This page collects calculated formation energy and lattice parameter a for 11 crystals of space group P4/mmm that contain silicon. The calculations used SCAN as implemented in VASP.

| crystal | formation energy (eV/atom) | a (Å) |
|---|---|---|
| SiTeH2 | 0.2927 | 3.3892 |
| SiH2Se | 0.2422 | 3.3519 |
| SiH2S | 0.1533 | 3.3508 |
| FeSi2 | −0.3078 | 2.6703 |
| FeRuSi4 | −0.3414 | 3.9144 |
| RuSi2 | −0.4611 | 2.8549 |
| NiRuSi2 | −0.5152 | 2.8830 |
| IrRuSi2 | −0.5242 | 2.9671 |
| CoRuSi2 | −0.5403 | 2.8573 |
| HfTaRu4Si4 | −0.5661 | 4.0254 |
| ZrHfRu4Si4 | −0.8180 | 4.0656 |

The lattice parameter a varies without a clear pattern when the crystals are ordered by formation energy. Of all entries, SiTeH2 reaches the highest formation energy with 0.2927 eV/atom, while ZrHfRu4Si4 stays at −0.8180 eV/atom, the lowest value listed.